# Table: density and volume per atom for crystals that contain nickel

For this entry we calculated the density and volume per atom of 9 crystals that contain nickel, using SCAN as implemented in VASP. The mean atomic mass column is taken from the formula, not from any of the runs.

| crystal | mean atomic mass (u) | density (g/cm³) | volume per atom (Å³) |
|---|---|---|---|
| Al3Ni (Pmmm) | 35 | 4.23 | 13.700 |
| Co2Ni2RuSi10 (R3m) | 41 | 5.25 | 13.003 |
| Ni2PtSi6 (P-3m1) | 53 | 6.36 | 13.946 |
| Al2NiAg (Heusler) | 55 | 6.76 | 13.540 |
| TiNiSn (half-Heusler) | 75 | 7.38 | 16.901 |
| NbNi3 (P6_3/mmc) | 67 | 9.40 | 11.880 |
| NbNi6Mo (P2_1/m) | 68 | 9.64 | 11.651 |
| Ni3Mo (Pmmn) | 68 | 9.90 | 11.410 |
| Ni2Cu3PtIr3 (P31m) | 120 | 15.90 | 12.530 |

No crystal in the table has a volume per atom above that of TiNiSn (16.901 Å³) or below that of Ni3Mo (11.410 Å³). Where the density is higher, the volume per atom is usually smaller. An exception to watch for is TiNiSn. Its density of 7.38 g/cm³ is above the 5.25 g/cm³ of Co2Ni2RuSi10, and still its volume per atom (16.901 Å³) is larger than that of Co2Ni2RuSi10 (13.003 Å³). Although TiNiSn has the larger volume per atom, it is the denser of the two because its atoms are heavier on average, 75 u against 41 u for Co2Ni2RuSi10. Density is the mean atomic mass divided by the volume per atom, so this fully accounts for it. We see the same kind of break with Ni2Cu3PtIr3 and NbNi6Mo too. For density, Ni2Cu3PtIr3 has 15.90 g/cm³ and NbNi6Mo has 9.64 g/cm³, so the density of Ni2Cu3PtIr3 is higher. For volume per atom, however, Ni2Cu3PtIr3 has 12.530 Å³ and NbNi6Mo has 11.651 Å³, which means the volume per atom of Ni2Cu3PtIr3 is larger. The higher density of Ni2Cu3PtIr3 compared with NbNi6Mo, despite its larger volume per atom, comes from its heavier atoms: 120 u on average against 68 u. Density is the mean atomic mass divided by the volume per atom, so nothing else is needed to explain it.